Calculations with PBE in VASP were carried out for 13 crystals that contain bismuth. The table gives the resulting longitudinal speed of sound and shear modulus. Whether all of these crystals can actually be prepared is not determined by the calculations, and several of them exist only on paper.

| crystal | longitudinal speed of sound (km/s) | shear modulus (GPa) |
|---|---|---|
| AlBiO3 (cubic perovskite) | 6.3 | 115.5 |
| LuAl2BiO6 (R3) | 5.7 | 90.7 |
| ScAl2BiO6 (R3) | 6.6 | 88.9 |
| KHf2BiO6 (P4/mmm) | 5.8 | 84.9 |
| TaBi2SbO8 (Immm) | 5.3 | 58.9 |
| NaLiBi2O6 (R3) | 4.8 | 56.1 |
| Ca6BiSbN2 (Fm-3m) | 5.3 | 48.0 |
| La2AlBiO6 (R-3) | 5.0 | 43.7 |
| Al4BiP3 (Amm2) | 5.6 | 37.0 |
| YPdBi (half-Heusler) | 3.8 | 36.9 |
| LaPtBi (half-Heusler) | 3.4 | 32.6 |
| Al2BiAs (P-4m2) | 4.2 | 29.0 |
| Li2AgBi (Cmcm) | 2.9 | 16.8 |

In general, the shear modulus is higher where the longitudinal speed of sound is higher, with some exceptions. One departure from the trend concerns Al4BiP3 and NaLiBi2O6. With a longitudinal speed of sound of 5.6 km/s, Al4BiP3 lies above NaLiBi2O6 at 4.8 km/s, but its shear modulus, 37.0 GPa, is lower than that of NaLiBi2O6, 56.1 GPa.